## Results for crystals that contain phosphorus: band gaps

The band gaps reported here for 9 crystals that contain phosphorus are calculated values. They were obtained with Quantum ESPRESSO 7.5, using PBE+D3(BJ). All calculations were performed on structures previously relaxed with LDA. Unlike the other columns, the mean atomic mass is not obtained from the calculations but from the formula of each crystal.

| crystal | mean atomic mass (u) | band gap (eV) |
|---|---|---|
| In2BAsP2 (Imm2) | 63 | 0.301 |
| Ga2In4As3P3 (Cm) | 76 | 0.381 |
| AlIn3As3P (R3m) | 78 | 0.438 |
| GaIn2AsP2 (Imm2) | 73 | 0.715 |
| AlIn2As2P (Cm) | 73 | 0.883 |
| BP (wurtzite) | 21 | 0.907 |
| NaMgP (P6_3mc) | 26 | 0.968 |
| Ga2AsP (R3m) | 61 | 1.197 |
| Ga4InP5 (R3m) | 55 | 1.248 |

- The band gap ranges from 0.301 eV for In2BAsP2 to 1.248 eV for Ga4InP5.
- In general, a larger band gap is accompanied by a lower mean atomic mass.
- Counter to this tendency, the mean atomic mass of AlIn3As3P (78 u) is higher than that of In2BAsP2 (63 u), even though the band gap of AlIn3As3P is larger (0.438 eV vs 0.301 eV).
- Ga2AsP and BP constitute a further exception. The band gap of Ga2AsP (1.197 eV) is larger than that of BP (0.907 eV), but its mean atomic mass (61 u) is higher than that of BP (21 u).
- Averaged over the 6 crystals that contain arsenic, the band gap is 0.652 eV. For the other crystals, the average is 1.041 eV.

Band gaps calculated with PBE+D3(BJ) are usually smaller than measured ones.